Maximum shift of a host atom, defect formation energy and outward shift of the neighbours of scandium vacancies

This table covers 10 scandium vacancies. Their maximum shift of a host atom, defect formation energy and outward shift of the neighbours were calculated in the unnamed code at the PBE level.

```
crystal,crystal structure,defect,max. shift of a host atom (Å),defect formation energy (eV),mean outward shift of neighbours (Å)
ScInN2,R-3m,"Sc vacancy, cell of 31 atoms",0.1,8.87,0.14
Sc5In2N7,C2/m,"Sc vacancy (site 2 of 3), cell of 41 atoms",0.2,8.80,0.16
Sc5PN4,R-3m,"Sc vacancy (site 2 of 3), cell of 29 atoms",0.2,5.87,0.16
Sc5Ta5Ge6,Pm,"Sc vacancy (site 4 of 4), cell of 31 atoms",0.3,2.62,-0.01
Sc2SeO2,I4/mmm,"Sc vacancy, cell of 44 atoms",0.2,8.12,0.13
ScGaIn2O6,R3,"Sc vacancy, cell of 39 atoms",0.4,13.07,0.21
Y2Sc3InN6,Pm,"Sc vacancy (site 3 of 3), cell of 35 atoms",0.4,8.93,0.27
Sc3AlGa2N6,Cm,"Sc vacancy (site 1 of 3), cell of 35 atoms",0.3,9.09,0.16
ScGaO3,Cm,"Sc vacancy (6-fold site), cell of 29 atoms",0.4,11.90,0.23
ScInO3,R32,"Sc vacancy, cell of 39 atoms",0.3,13.20,0.23
```

Looking across the table, outward shift of the neighbours and defect formation energy mostly move together, a larger outward shift of the neighbours usually meaning a higher defect formation energy. Despite an outward shift of the neighbours of 0.27 Å, larger than the 0.21 Å of the Sc vacancy in ScGaIn2O6, the Sc vacancy in Y2Sc3InN6 has a defect formation energy of 8.93 eV, which is lower than the 13.07 eV of the Sc vacancy in ScGaIn2O6. Another exception is the Sc vacancy in Sc5PN4. Compared with the Sc vacancy in ScInN2, it has a larger outward shift of the neighbours, 0.16 Å against 0.14 Å, yet a defect formation energy that is lower, 5.87 eV against 8.87 eV. Taken as a group, the 4 crystals that contain oxygen have a mean defect formation energy of 11.57 eV, while the others have one of 7.36 eV. For the defect energies, atoms are exchanged with the pure elements, and every defect is neutral.